# Computed densities of states near the Fermi level of crystals of three elements

Calculations with PBEsol, run in FLEUR, gave the densities of states near the Fermi level of 10 crystals of three elements, which are listed in the table. The calculations started from crystal structures that had been relaxed with LDA. No calculation was needed for the mean atomic mass, which followed from the formula.

```
crystal   structure  DOS within 0.2 eV of the Fermi level (states/eV per atom)  mean atomic mass (u)
Tl2BiSb       P-4m2                                                       0.18                 184.9
RbLuCd6        C2/m                                                       0.48                 116.9
Ta3SiB2       P-3m1                                                       0.37                  98.8
InCuAg         P3m1                                                       0.22                  95.4
InCoCu         P3m1                                                       0.74                  79.1
TaNbCo6      P4/mmm                                                       0.92                  78.4
FeCo2Ni      P4/mmm                                                       0.97                  58.1
MnNiP         P-62m                                                       0.60                  48.2
CaBe2Ge2     P4/nmm                                                       0.16                  40.7
VCoO4          Cmmm                                                       0.48                  29.0
```

Comparing the density of states near the Fermi level with the mean atomic mass gave no clear pattern for the crystals in the table. We compared the 4 crystals that contain cobalt with the rest: their mean density of states near the Fermi level was 0.78 states/eV per atom, compared with 0.33 states/eV per atom for the others. The density of states near the Fermi level ranged from 0.16 states/eV per atom for CaBe2Ge2 to 0.97 states/eV per atom for FeCo2Ni, so these two crystals had the lowest and the highest density of states near the Fermi level in the set.